### Density, band gap and maximum atomic spin moment of crystals that contain oxygen

For 7 crystals that contain oxygen we computed the density, band gap and maximum atomic spin moment with PBE in SIESTA 5.4.2, and the results are collected in the table. Band gaps calculated with PBE are usually smaller than measured ones. Measured volumes are usually slightly smaller than those from PBE, and measured densities correspondingly slightly higher. Whether a given crystal can be made is outside what these calculations reveal, and a few of those listed exist only on paper.

```
crystal                    density (g/cm³)  band gap (eV)  max. spin moment of an atom (μB)
Ba2TiTaO6 (P4/mmm)                   7.311            0.0                             0.175
TiFeSb2O6 (Pmm2)                     5.323            0.0                             3.644
La2AlRuO6 (P4/mmm)                   6.975            0.0                             0.442
FeO (R-3m)                           6.070            0.0                             3.464
TiTa2MoO8 (Imm2)                     7.511            0.0                             1.848
TaVO4 (I-4m2)                        6.564            0.0                             1.823
SrCoO3 (cubic perovskite)            5.697            0.0                             1.891
```

Sorted from the highest density to the lowest density, the list starts with TiTa2MoO8 at 7.511 g/cm³ and ends with TiFeSb2O6 at 5.323 g/cm³. A smaller maximum atomic spin moment is usually found in the crystals with a higher density, although not in every case. An example that breaks the trend is TiTa2MoO8, which has a higher density than La2AlRuO6 (7.511 g/cm³ and 6.975 g/cm³) but a maximum atomic spin moment that is larger (1.848 μB and 0.442 μB).